# Crystals of space group F-43m and their calculated density of states near the Fermi level and Fermi velocity

The table below lists the density of states near the Fermi level and Fermi velocity of 10 crystals of space group F-43m, calculated with PBE in Elk. These values refer to structures relaxed beforehand with PBEsol. The mean atomic mass follows from the formula alone and was not calculated.

| crystal | DOS within 0.2 eV of the Fermi level (states/eV per atom) | mean Fermi velocity (×10⁵ m/s) | mean atomic mass (u) |
|---|---|---|---|
| Na2HgSn | 0.2 | 8.0 | 91.32 |
| Mn2NiSi | 0.9 | 1.4 | 49.16 |
| Li2AuGe | 0.3 | 9.8 | 70.87 |
| TiAlAgPd | 0.5 | 2.4 | 72.28 |
| Li2GaAu | 0.3 | 10.4 | 70.14 |
| Li2GaPt | 0.3 | 8.6 | 69.67 |
| Li2GaIr | 0.3 | 8.2 | 68.96 |
| Li2InRh | 0.4 | 7.6 | 57.90 |
| TiGaAgPd | 0.6 | 3.1 | 82.97 |
| Li2AlPd | 0.4 | 8.5 | 36.82 |

There is a general tendency for the density of states near the Fermi level to be lower in crystals whose Fermi velocity is higher, with some departures. Compare Li2AuGe with Na2HgSn. The Fermi velocity is 9.8 ×10⁵ m/s for Li2AuGe and 8.0 ×10⁵ m/s for Na2HgSn, so it is higher for Li2AuGe, yet the density of states near the Fermi level of Li2AuGe, 0.3 states/eV per atom, is higher than the 0.2 states/eV per atom of Na2HgSn. The Fermi velocity ranges from 1.4 ×10⁵ m/s for Mn2NiSi to 10.4 ×10⁵ m/s for Li2GaAu.